Here we look at 10 films that contain oxygen. For each of them the table gives the surface energy, band gap and electron affinity, calculated with r2SCAN in VASP.

```
crystal        crystal structure    film  surface energy (J/m²)  band gap (eV)  electron affinity (eV)
TaAlO4(110)               I4_1md   6.9 Å                  1.356            3.9                   4.421
YClO(100)                 P4/nmm   9.7 Å                  0.883            4.9                   1.284
Sb2O3(001)                  Pccn   8.1 Å                  0.802            2.3                   3.419
CdHClO(11-20)             P6_3mc   9.1 Å                  0.486            3.5                   3.791
MgZn4O5(100)                C2/m   4.3 Å                  2.215            0.2                   4.905
Mg4Zn3O7(001)               C2/m  13.4 Å                  1.497            2.2                   3.288
Cs2O(11-20)                 R-3m  18.6 Å                  0.233            1.1                   0.988
SiGeO4(001)                 P2_1  21.1 Å                  1.737            3.5                   4.860
MgZnO2(11-20)              P-6m2   5.2 Å                  1.278            1.8                   3.175
Na2Be2O3(001)             P2_1/c   4.9 Å                  0.900            3.6                   1.358
```

The electron affinity of MgZn4O5(100), 4.905 eV, is the largest in the table, while that of Cs2O(11-20), 0.988 eV, is the smallest. There is a tendency in the table for the electron affinity to be larger where the surface energy is higher. The tendency is not without exceptions. Compare MgZnO2(11-20) with CdHClO(11-20): the surface energy of MgZnO2(11-20), 1.278 J/m², is higher than the 0.486 J/m² of CdHClO(11-20), and yet the electron affinity of MgZnO2(11-20), 3.175 eV, is smaller than that of CdHClO(11-20), 3.791 eV.